Using VASP 6.6.1 with SCAN, we calculated the ionisation energy, electron affinity and band gap of 6 single layers that contain carbon. Here are the numbers. Before these calculations, all structures were relaxed with PBEsol.

| crystal | ionisation energy (eV) | electron affinity (eV) | band gap (eV) |
|---|---|---|---|
| Ge3SnC4 | 4.93 | 2.69 | 2.2 |
| GeSn3C4 | 4.77 | 3.30 | 1.5 |
| SiGe10P12C | 5.93 | 4.39 | 1.5 |
| GeSnC2 | 4.84 | 3.01 | 1.8 |
| GeC | 5.03 | 2.79 | 2.2 |
| SnC | 4.71 | 3.46 | 1.3 |

Of all the crystals listed, SiGe10P12C has the largest electron affinity at 4.39 eV, while Ge3SnC4 has the smallest at 2.69 eV. The electron affinity and the band gap mostly move in opposite directions here. A crystal with a larger electron affinity usually has a smaller band gap. The trend does not hold for SiGe10P12C and SnC. The electron affinity is 4.39 eV for SiGe10P12C and 3.46 eV for SnC, while the band gap is 1.5 eV for SiGe10P12C, which is larger than the 1.3 eV of SnC.